## Maximum zone-centre phonon frequency without LO shift and formation energy for a set of crystals of space group Pm-3m

We calculated the maximum zone-centre phonon frequency without LO shift and formation energy of 7 crystals of space group Pm-3m with PET-OMat-S. The calculations used UPET. The table gives the results.

```
crystal,"max. phonon at Γ, no LO shift (cm⁻¹)",formation energy (eV/atom)
TlSn3N,64.14,0.421
La3AlGe,200.83,-0.106
V8Co3Ni,277.15,0.374
ZnCd3N,334.96,0.477
NiRu3Si8,364.19,-0.322
Hf3SiN4,509.80,-1.208
YP6,542.84,0.840
```

We find no clear link between maximum zone-centre phonon frequency without LO shift and formation energy in these crystals.